Each row of the table is one of 16 crystals of space group I-42d. The columns give volume per atom and band gap, calculated with PBE and the program Quantum ESPRESSO 7.5.

```
crystal  volume per atom (Å³)  band gap (eV)
InCuO2                 14.336            0.0
KCoO2                  15.101            0.0
CuInS2                 21.770            0.0
GaCuSe2                22.556            0.0
CdGeP2                 23.109            0.6
CdBi2S4                27.029            1.1
MgSiAs2                24.119            1.3
SnSe2                  34.552            1.3
AuBS2                  16.232            1.4
La2CdS4                24.071            1.8
AgBS2                  16.357            2.1
HgCl2                  36.686            2.1
Ge2SiN4                10.977            2.4
GeS2                   25.440            2.5
SiS2                   23.186            3.3
BeSiN2                  8.479            3.6
```

Plotting the volume per atom against the band gap would give a scattered picture. In this table the two show no clear connection. Consider only the 3 crystals that contain copper. Their mean band gap comes to 0.0 eV. The remaining crystals give a mean of 1.8 eV. Band gaps calculated with PBE are usually smaller than measured ones.